Table of mean nearest-neighbour distance, density of states near the Fermi level and work function for films that contain carbon

This entry collects mean nearest-neighbour distance, density of states near the Fermi level and work function for 10 films that contain carbon. None of the values is measured: I calculated all of them in Quantum ESPRESSO 7.5 with PBEsol.

```
crystal         crystal structure                    film  mean nearest-neighbour distance (Å)  DOS within 0.2 eV of the Fermi level (states/eV per atom)  work function (eV)
TaC(11-20)                WC type                   9.1 Å                                2.158                                                       0.55                4.17
TaNbC2(11-20)               P-6m2                   7.4 Å                                2.071                                                       0.53                4.17
HfC(001)                rock salt                   7.0 Å                                2.258                                                       0.17                3.94
Ta2CN(11-20)                 P3m1                   6.5 Å                                1.994                                                       0.43                4.03
Zr3CN2(010)                  Immm                   6.9 Å                                2.231                                                       0.30                2.67
TiMo3CN(010)                 Imm2                   6.4 Å                                2.035                                                       0.65                4.23
Ti3MnB2C2(100)                  –  9 Å, Mn at the surface                                1.963                                                       0.68                4.44
ZrTi2C(11-20)            P6_3/mmc                   6.1 Å                                2.248                                                       1.19                3.28
Si2GeC(100)                 P-4m2                  15.6 Å                                2.056                                                       0.11                4.37
Ta3NbC4(010)                 C2/m                   6.3 Å                                2.120                                                       0.41                4.24
```

On the whole, the mean nearest-neighbour distance is smaller where the work function is larger. Ta3NbC4(010) has a larger work function than Ta2CN(11-20) (4.24 eV against 4.03 eV), yet its mean nearest-neighbour distance is larger: 2.120 Å against 1.994 Å. The largest work function in the table belongs to Ti3MnB2C2(100) (4.44 eV), the smallest to Zr3CN2(010) (2.67 eV).